Here we compare 8 crystals of two elements by their Young's modulus, elastic constant C12 and Debye temperature. Every value comes from a PBE+SOC calculation in the unnamed plane-wave code.

```
crystal	structure	Young's modulus (GPa)	C12 (GPa)	elastic Debye temperature (K)
NbC	rock salt	496.46	122.7	752.6
HfC	rock salt	435.22	101.9	537.9
TiC	rock salt	433.77	121.0	918.8
HfN	rock salt	389.10	109.2	491.1
ScN	rock salt	371.56	105.7	880.6
NbN	rock salt	318.36	142.9	576.7
CdSe	wurtzite	39.66	37.2	179.1
BaCa3	Fm-3m	19.49	12.6	167.9
```

The Debye temperature ranges from 167.9 K for BaCa3 up to 918.8 K for TiC. Crystals with a higher Debye temperature mostly have a higher elastic constant C12 as well. Compare TiC with NbN. The Debye temperature is higher for TiC, 918.8 K against 576.7 K, and still the elastic constant C12 of TiC is lower: 121.0 GPa against 142.9 GPa. The mean Debye temperature reaches 736.4 K in the 3 crystals that contain carbon and 459.1 K in the remaining crystals.